For 7 crystals of space group I4mm, volume per atom and lattice parameter c as calculated with CHGNet 0.3.0+D3(BJ) using the chgnet package. Unlike the other columns, mean atomic mass follows directly from the formula.

| crystal | volume per atom (Å³) | mean atomic mass (u) | c (Å) |
|---|---|---|---|
| ScAlGaN3 | 9.74 | 30.6 | 12.5001 |
| YScAlN3 | 11.67 | 33.8 | 13.3452 |
| KNaMnF4 | 15.88 | 27.6 | 12.6129 |
| ZrHf3Si4S4 | 16.43 | 72.3 | 15.9773 |
| KMnTlF4 | 17.21 | 53.5 | 13.5083 |
| RbKMnF4 | 17.44 | 36.5 | 13.6196 |
| CsKMnF4 | 18.45 | 43.3 | 14.0920 |

Where lattice parameter c is larger, mean atomic mass is mostly higher as well. An exception is KNaMnF4: its lattice parameter c is larger than that of ScAlGaN3 (12.6129 Å against 12.5001 Å), yet its mean atomic mass is lower (27.6 u against 30.6 u).